**Crystals that contain germanium: density, formation energy and volume per atom**

The table lists the density, formation energy and volume per atom of 9 crystals that contain germanium, calculated with rev-vdW-DF2 in VASP 6.6.1. Unlike the other columns, the mean atomic mass was obtained from the formula alone.

| crystal | structure | density (g/cm³) | formation energy (eV/atom) | volume per atom (Å³) | mean atomic mass (u) |
|---|---|---|---|---|---|
| PtGe2Se2S4 | P-3m1 | 5.70 | −0.30 | 20.283 | 69.61 |
| WGeSeS3 | P3m1 | 6.07 | −0.39 | 19.666 | 71.94 |
| GePbO2 | Pnma | 7.55 | −1.30 | 17.138 | 77.96 |
| Ge4Te4SeS3 | P3m1 | 5.59 | −0.07 | 24.178 | 81.34 |
| GeSnBi4Te8 | Cm | 7.26 | −0.21 | 33.438 | 146.29 |
| Si7Ge3C4 | R3m | 3.82 | 0.17 | 14.377 | 33.04 |
| CuGe2Sn3O6 | P4mm | 5.67 | −1.20 | 16.134 | 55.08 |
| GeSnSe4 | P2/m | 5.74 | −0.22 | 24.451 | 84.54 |
| GeBi2As2I2 | R-3m | 7.01 | −0.26 | 30.266 | 127.75 |

Crystals with a larger volume per atom mostly had a higher mean atomic mass as well. One exception was PtGe2Se2S4: its volume per atom was larger than that of GePbO2 (20.283 Å³ against 17.138 Å³), yet its mean atomic mass was lower (69.61 u against 77.96 u). At 33.438 Å³, GeSnBi4Te8 showed the largest volume per atom of the table. Si7Ge3C4 showed the smallest volume per atom, at 14.377 Å³. The calculations did not settle whether every crystal listed can be made. Some are known only on paper.